The following table summarizes calculated band gap and electron affinity for 8 films that contain gallium. The calculations employed WC as implemented in SIESTA. The crystal structures entering these calculations had been optimized with r2SCAN.

```
crystal          crystal structure    film  band gap (eV)  electron affinity (eV)
GaInO3(11-20)                  R3c   5.3 Å            1.3                     5.4
Ga5As3P2(100)                 Imm2   5.9 Å            0.3                     4.8
AlGaInAs3(010)                Imm2  10.3 Å            0.8                     4.1
Al2GaSb3(11-20)               P3m1   8.7 Å            0.8                     3.9
GaAs(001)                     Pa-3   3.5 Å            1.7                     3.7
GaIn4As5(100)                  I-4   9.5 Å            0.8                     3.7
AlGa2As3(11-20)               P3m1   4.0 Å            1.8                     3.5
GaAlN2(11-20)                 P3m1   7.9 Å            2.2                     3.5
```

A larger electron affinity is, for the most part, accompanied by a smaller band gap. One departure from the trend concerns GaInO3(11-20) and AlGaInAs3(010): the electron affinity of GaInO3(11-20) is larger (5.4 eV versus 4.1 eV), yet its band gap (1.3 eV) is larger than that of AlGaInAs3(010) (0.8 eV).